Data on maximum zone-centre phonon frequency without LO shift, shear modulus and volume per atom for crystals that contain oxygen

The table lists maximum zone-centre phonon frequency without LO shift, shear modulus and volume per atom for 9 crystals that contain oxygen, calculated with MACE-MPA-0 in MACE.

| crystal | structure | max. phonon at Γ, no LO shift (cm⁻¹) | shear modulus (GPa) | volume per atom (Å³) |
|---|---|---|---|---|
| Ba2ScTaO6 | Amm2 | 735.1 | 77.46 | 14.57 |
| TiTeO4 | Cmmm | 574.4 | 60.48 | 12.56 |
| KZn4SbO3 | P-6m2 | 538.7 | 25.36 | 18.54 |
| Ba4NbInO8 | C2/m | 684.3 | 47.28 | 17.28 |
| LuYZr2O7 | Imma | 755.5 | 87.47 | 13.29 |
| Mg3ZnGe2O8 | R-3m | 695.4 | 84.70 | 10.61 |
| Li2Mn3CdO8 | R-3m | 604.7 | 45.88 | 11.84 |
| LaCuPO | R-3m | 383.2 | 47.40 | 17.48 |
| Ba2Li2Mg2O5 | P-3m1 | 539.2 | 32.36 | 13.36 |

The highest maximum zone-centre phonon frequency without LO shift in the table belongs to LuYZr2O7 (755.5 cm⁻¹), the lowest maximum zone-centre phonon frequency without LO shift to LaCuPO (383.2 cm⁻¹). A higher shear modulus mostly goes with a higher maximum zone-centre phonon frequency without LO shift in this set. Against the trend, TiTeO4, although its shear modulus (60.48 GPa) is higher than that of Ba4NbInO8 (47.28 GPa), has a maximum zone-centre phonon frequency without LO shift of 574.4 cm⁻¹, which is lower than the 684.3 cm⁻¹ of Ba4NbInO8.